### Table of density of states near the Fermi level, Young's modulus and elastic constant C33 for crystals of space group P4/mmm

This table contains 12 crystals of space group P4/mmm. Their density of states near the Fermi level, Young's modulus and elastic constant C33 were computed with r2SCAN in the unnamed plane-wave code.

| crystal | DOS within 0.2 eV of the Fermi level (states/eV per atom) | Young's modulus (GPa) | C33 (GPa) |
|---|---|---|---|
| TaCrC2 | 0.211 | 491.2 | 676.8 |
| W2SiC | 0.547 | 238.6 | 506.0 |
| NbIr | 0.768 | 291.6 | 471.6 |
| HfTiB2 | 0.547 | 227.0 | 398.7 |
| Al4GaCo5 | 0.442 | 320.0 | 332.9 |
| HfNbGe2 | 0.558 | 159.7 | 317.9 |
| TaAlPt2 | 0.602 | 171.4 | 272.3 |
| AgRh3 | 0.980 | 250.6 | 267.9 |
| Al2CuRu | 0.280 | 246.4 | 263.8 |
| Ti2TaAl5 | 0.469 | 212.8 | 229.4 |
| Sc2GaCo | 0.460 | 134.0 | 117.8 |
| ScAl2GaSb4 | 0.457 | 50.6 | 90.0 |

With 0.980 states/eV per atom, the density of states near the Fermi level of AgRh3 is the highest in the table. That of TaCrC2, 0.211 states/eV per atom, is the lowest. In the present data, the Young's modulus and the density of states near the Fermi level are not related in any evident way. AgRh3 and Al2CuRu have nearly the same Young's modulus (250.6 GPa and 246.4 GPa), but clearly different values of density of states near the Fermi level (0.980 states/eV per atom and 0.280 states/eV per atom).